## Formation energy, volume per atom and density in crystals that contain yttrium

Calculations with PET-MAD-S 1.6 in UPET gave the formation energy, volume per atom and density of 12 crystals that contain yttrium. The table shows the results. The formula alone gives the mean atomic mass. No calculation is needed for it.

```
crystal	structure	mean atomic mass (u)	formation energy (eV/atom)	volume per atom (Å³)	density (g/cm³)
Na2YAuBr6	Fm-3m	81.13	-1.452	34.59	3.9
Y4AsPSe3	P-6m2	77.60	-1.662	27.74	4.6
KYPt2Bi2	Pmm2	156.02	-0.540	26.80	9.7
YZn3As2P	P-6m2	66.55	-0.515	25.84	4.3
LaYP2	P4/mmm	72.44	-1.805	25.41	4.7
YAgPb	P-62m	134.66	-0.515	24.59	9.1
Y5Si3H	P6_3/mcm	58.87	-0.807	21.75	4.5
NaYCu5Ir5	Cmm2	115.89	-0.052	15.61	12.3
YScN2	C2	40.47	-2.050	13.06	5.1
YSc2In2N5	Imm2	47.85	-1.236	12.53	6.3
YGaInN3	Imm2	52.58	-0.638	12.26	7.1
YAlGa4N6	P3m1	39.90	-0.893	12.24	5.4
```

The smallest volume per atom belongs to YAlGa4N6 (12.24 Å³). The largest belongs to Na2YAuBr6 (34.59 Å³). Crystals with a higher mean atomic mass mostly have a larger volume per atom as well. NaYCu5Ir5 and YZn3As2P break the pattern. The mean atomic mass is 115.89 u for NaYCu5Ir5 and 66.55 u for YZn3As2P. The volume per atom is 15.61 Å³ for NaYCu5Ir5 and 25.84 Å³ for YZn3As2P, so that of NaYCu5Ir5 is smaller.